Calculated elastic constant C13 and longitudinal speed of sound for crystals that contain aluminium

The values in the table were obtained from PET-OMat-S+D3(BJ) calculations in UPET and cover the elastic constant C13 and longitudinal speed of sound of 10 crystals that contain aluminium.

| crystal | C13 (GPa) | longitudinal speed of sound (km/s) |
|---|---|---|
| Al3SbAs2 (P3m1) | 35 | 5.3 |
| AlGaPN (P3m1) | 66 | 6.9 |
| ScAlGaN3 (P3m1) | 99 | 8.9 |
| NbAlO4 (I-4m2) | 115 | 7.7 |
| Al2GaAsP2 (I-4m2) | 60 | 6.4 |
| Al2AsP (P3m1) | 39 | 6.6 |
| Al3In3As5P (P3m1) | 37 | 4.8 |
| ZnAlInSe4 (I-4) | 28 | 3.7 |
| AlBN2 (P3m1) | 116 | 11.5 |
| AlF3 (R-3c) | 30 | 6.2 |

- In this set, the elastic constant C13 was highest for AlBN2, with 116 GPa, and lowest for ZnAlInSe4, with 28 GPa.
- A higher longitudinal speed of sound tended to go with a higher elastic constant C13 in this set.
- The tendency did not hold for AlF3 and Al3In3As5P. Although the longitudinal speed of sound of AlF3 was higher (6.2 km/s, compared with 4.8 km/s), its elastic constant C13 came out lower (30 GPa, compared with 37 GPa).
- We compared the 3 crystals that contain nitrogen with the rest: their mean elastic constant C13 was 94 GPa, compared with 49 GPa for the others.